Listed in the table are the formation energy and volume per atom of 16 crystals of space group C222, computed with PBE using the GPAW code. The mean atomic mass in the table is not a calculated result. It follows directly from the chemical formula.

| crystal | formation energy (eV/atom) | volume per atom (Å³) | mean atomic mass (u) |
|---|---|---|---|
| AlIn4SbAs6 | -0.16 | 29.26 | 88.1 |
| ScHfV2Al4Sb4 | -0.16 | 19.15 | 76.7 |
| Ta2VSi6 | -0.46 | 14.16 | 64.6 |
| Al8Cu3Pt | -0.30 | 15.41 | 50.1 |
| Ti2TaVSi8 | -0.51 | 13.99 | 46.0 |
| Zr2CrSi6 | -0.40 | 15.16 | 44.8 |
| Ti3Si4Ge2 | -0.48 | 14.85 | 44.6 |
| Ti2Si3Ge | -0.51 | 14.69 | 42.1 |
| NbCr2Si6 | -0.36 | 12.97 | 40.6 |
| Ge2SnO6 | -1.42 | 18.93 | 40.0 |
| Sn2CO6 | -1.06 | 16.75 | 38.4 |
| ZrTi2O6 | -3.07 | 21.78 | 31.4 |
| Ti2GeO6 | -2.51 | 19.36 | 29.4 |
| Ge2CO6 | -1.19 | 13.54 | 28.1 |
| SnC2O6 | -0.81 | 12.29 | 26.5 |
| Si2CO6 | -1.99 | 11.92 | 18.2 |

In the series Si2CO6 -1.99 eV/atom, Ge2CO6 -1.19 eV/atom, Sn2CO6 -1.06 eV/atom, only one element changes, moving down its group of the periodic table, and the formation energy increases each time. As a rule, though not without exceptions, the crystals whose mean atomic mass is higher also have a higher formation energy. Ti2TaVSi8 and NbCr2Si6 are an example that does not fit. Although the mean atomic mass of Ti2TaVSi8 is higher (46.0 u, versus 40.6 u for NbCr2Si6), its formation energy is lower (-0.51 eV/atom, versus -0.36 eV/atom). If we separate out the 7 crystals that contain oxygen, their formation energy averages -1.72 eV/atom, against -0.37 eV/atom for the others. The densities here are likely slightly too low, because PBE usually gives volumes slightly larger than measured.